For this numerical experiment the density and volume per atom of 10 crystals of space group R3m were calculated with PET-OMAD-S, using UPET 0.3.1, and the results are collected in the following table. The column giving the mean atomic mass is determined by the formula of each crystal rather than by the calculations.

```
crystal     mean atomic mass (u)  density (g/cm³)  volume per atom (Å³)
ZnBeS2                      34.6            3.449                16.670
MoSi7C8                     24.3            3.797                10.623
YScN2                       40.5            4.208                15.969
Ga5In2P7                    56.8            4.367                21.595
Ga4SbP3                     61.7            4.662                21.978
Zn5Se2S3                    58.1            4.720                20.442
Si3Ge11                     63.1            4.744                22.082
ZnCd3TeSe3                  95.9            5.681                28.029
MgHgTe2                    120.0            5.871                33.947
Nb3VC2N2                    47.7            7.705                10.283
```

Within the table, MgHgTe2 has the largest volume per atom, at 33.947 Å³, while Nb3VC2N2 has the smallest, at 10.283 Å³. Crystals with a larger volume per atom tend to have a higher mean atomic mass as well, although the trend is not strict. An exception to the trend appears when ZnBeS2 is compared with Nb3VC2N2. The volume per atom of ZnBeS2, 16.670 Å³, is larger than that of Nb3VC2N2, 10.283 Å³, and still its mean atomic mass is lower, 34.6 u against 47.7 u.